**Crystals of space group Cm that contain oxygen: calculated band gap and maximum atomic spin moment**

The table below lists the band gap and maximum atomic spin moment of 13 crystals of space group Cm that contain oxygen, which I calculated with r2SCAN in GPAW 26.7.0. Mean atomic masses are taken from the formulas, not from the calculations.

| crystal | mean atomic mass (u) | band gap (eV) | max. spin moment of an atom (μB) |
|---|---|---|---|
| MnH4BrClO2 | 22.9 | 2.95 | 4.45 |
| Ca2Fe2BrClO4 | 37.1 | 0.89 | 4.05 |
| FeRuSb2O6 | 49.6 | 0.00 | 4.02 |
| FeRuBi2O6 | 67.1 | 0.00 | 4.01 |
| CaMgMn3O8 | 27.5 | 1.98 | 2.85 |
| Ti2TaVO8 | 38.0 | 0.61 | 1.72 |
| Ti2NbVO8 | 30.6 | 0.51 | 1.70 |
| TiV3O8 | 27.4 | 0.00 | 1.20 |
| TiVO4 | 27.1 | 0.55 | 1.01 |
| Hf2TiVO8 | 48.6 | 1.05 | 0.99 |
| HfTi2VO8 | 37.8 | 0.90 | 0.98 |
| ZrTi2VO8 | 30.5 | 0.88 | 0.97 |
| Ti3VO8 | 26.9 | 0.81 | 0.96 |

Of all entries, MnH4BrClO2 shows the largest maximum atomic spin moment (4.45 μB), while Ti3VO8 shows the smallest maximum atomic spin moment (0.96 μB). There is no consistent pattern linking maximum atomic spin moment to mean atomic mass among these entries.